Net spin moments per atom in a set of crystals that contain tantalum

This table collects r2SCAN results for the net spin moments per atom of 6 crystals that contain tantalum. I performed the calculations with VASP 6.6.1. Before these calculations, I relaxed the crystal structures with a different method, PBE+U. Note on the mass column: these values follow from the formulas and were not computed.

\begin{tabular}{lrr}
\hline
crystal & mean atomic mass (u) & net moment per atom (μB) \\
\hline
TaMn3B4O12 (R32) & 29.0 & 0.700 \\
TaMn2FeO6 (R3) & 44.3 & 0.500 \\
Ta2Zn2Co2O9 (P-3c1) & 50.3 & 0.000 \\
Sr3TaCrO7 (I4mm) & 50.6 & 0.000 \\
RbTa2CoO7 (Pmma) & 56.2 & 0.182 \\
Ba4TaCoO8 (Cmmm) & 65.5 & 0.000 \\
\hline
\end{tabular}

The mean net spin moment per atom is 0.061 μB for the 3 crystals that contain cobalt and 0.400 μB for those that do not. Across the table, the mean atomic mass and the net spin moment per atom broadly move in opposite directions. Compare RbTa2CoO7 and Ta2Zn2Co2O9. The mean atomic mass of RbTa2CoO7 is higher (56.2 u against 50.3 u), but its net spin moment per atom is larger (0.182 μB against 0.000 μB), contrary to the tendency.